The following table holds results for 6 sheets that contain sulfur, namely their net spin moment per atom and mean nearest-neighbour distance. These were computed with PBE+D3(BJ) in VASP.

```
crystal                    form  net moment per atom (μB)  mean nearest-neighbour distance (Å)
VSnSe2S2           single layer                      0.14                                2.453
HfVS4              single layer                      0.17                                2.418
V4Te2Se3S3         single layer                      0.24                                2.430
VS2          parallel, S over V                      0.29                                2.343
VSeS                   2 layers                      0.29                                2.377
Cr2SeS2     parallel, S over Cr                      0.89                                2.247
```

Of the crystals in the table, VSnSe2S2 has the largest mean nearest-neighbour distance, at 2.453 Å, and Cr2SeS2 has the smallest, at 2.247 Å. In this table, a larger mean nearest-neighbour distance mostly goes along with a smaller net spin moment per atom. This does not hold for V4Te2Se3S3 and HfVS4. Although V4Te2Se3S3 has the larger mean nearest-neighbour distance of the two (2.430 Å against 2.418 Å), its net spin moment per atom is larger, at 0.24 μB against 0.17 μB.